# Work function, mean nearest-neighbour distance and density of states near the Fermi level for a set of films with (110) faces

For 9 films with (110) faces, we calculated the work function, mean nearest-neighbour distance and density of states near the Fermi level with PBEsol in VASP, and the results are collected in the table below.

| crystal | crystal structure | film | work function (eV) | mean nearest-neighbour distance (Å) | DOS within 0.2 eV of the Fermi level (states/eV per atom) |
|---|---|---|---|---|---|
| NiSiGe(110) | – | 8 Å, Si at the surface | 4.7 | 2.3543 | 0.284 |
| AlCu(110) | P4/mmm | 11.8 Å | 4.6 | 2.5620 | 0.340 |
| In4Cu(110) | Ccce | 8.2 Å | 4.0 | 2.5869 | 0.479 |
| In(110) | – | 13 Å, In at the surface | 3.9 | 3.1807 | 0.566 |
| TiAlNi2(110) | Heusler | 8.2 Å | 4.3 | 2.4442 | 0.720 |
| AlGaNi2(110) | Heusler | 4.1 Å | 4.9 | 2.4655 | 0.754 |
| AlCo2Cu2(110) | Imm2 | 4.1 Å | 4.8 | 2.3888 | 0.786 |
| La(110) | fcc | 10.9 Å | 2.9 | 3.5267 | 1.524 |
| NiPd(110) | P4/mmm | 9.4 Å | 5.1 | 2.5400 | 1.678 |

Crystals with a larger mean nearest-neighbour distance tend to have a smaller work function. Exceptions do occur. NiPd(110) has a larger mean nearest-neighbour distance than NiSiGe(110) (2.5400 Å against 2.3543 Å), yet its work function is larger (5.1 eV against 4.7 eV). The mean nearest-neighbour distance ranges from 2.3543 Å for NiSiGe(110) to 3.5267 Å for La(110).